Values for minimum direct gaps of 10 crystals with the rock-salt structure come from PBE+SOC calculations run in FLEUR. Geometries come from an earlier relaxation with PBEsol. The mean atomic mass is not a computed result, it follows from the formula.

| crystal | mean atomic mass (u) | minimum direct gap (eV) |
|---|---|---|
| AlN | 20.49 | 5.66 |
| KBr | 59.50 | 4.33 |
| CsBr | 106.41 | 4.30 |
| RbBr | 82.69 | 4.21 |
| SrS | 59.84 | 2.85 |
| GaN | 41.87 | 2.77 |
| TlCl | 119.91 | 2.13 |
| TlBr | 142.14 | 1.84 |
| TlI | 165.64 | 1.65 |
| PbTe | 167.40 | 0.16 |

The largest minimum direct gap belongs to AlN (5.66 eV) and the smallest to PbTe (0.16 eV). Crystals with a larger minimum direct gap mostly have a lower mean atomic mass. CsBr breaks the pattern relative to GaN, with a larger minimum direct gap (4.30 eV vs 2.77 eV) but a higher mean atomic mass (106.41 u vs 41.87 u). For the 3 entries that contain thallium, the minimum direct gap averages 1.87 eV. The remaining ones average 3.47 eV.